Computed with PET-OMat-S (UPET): density and volume per atom for 8 crystals that contain silicon. Only the mean atomic mass is not a calculated value. It follows from the formula.

| crystal | structure | mean atomic mass (u) | density (g/cm³) | volume per atom (Å³) |
|---|---|---|---|---|
| TiSi3O8 | C222 | 21.68 | 3.77 | 9.540 |
| Al2SiO5 | Pnnm | 20.26 | 3.05 | 11.019 |
| Si6GeC5 | P31m | 25.10 | 3.49 | 11.945 |
| SiGe5N8 | Pm | 35.95 | 4.84 | 12.334 |
| Hf4W2SiGeO16 | P-4m2 | 59.93 | 8.05 | 12.362 |
| Pt2SiGe | Cm | 122.72 | 12.67 | 16.087 |
| ZrHfSi2 | Pmm2 | 81.47 | 7.40 | 18.276 |
| Ce2Al2SiGe | Imm2 | 72.49 | 5.52 | 21.814 |

Ce2Al2SiGe tops the table in volume per atom with 21.814 Å³, while TiSi3O8 sits at the bottom with 9.540 Å³. The mean atomic mass and the volume per atom tend to move together: higher mean atomic mass, larger volume per atom.

An exception: Pt2SiGe has a higher mean atomic mass than Ce2Al2SiGe (122.72 u, 72.49 u), and still its volume per atom is smaller (16.087 Å³, 21.814 Å³). Split the table: the 3 crystals that contain oxygen average 10.974 Å³ in volume per atom, the others 16.091 Å³.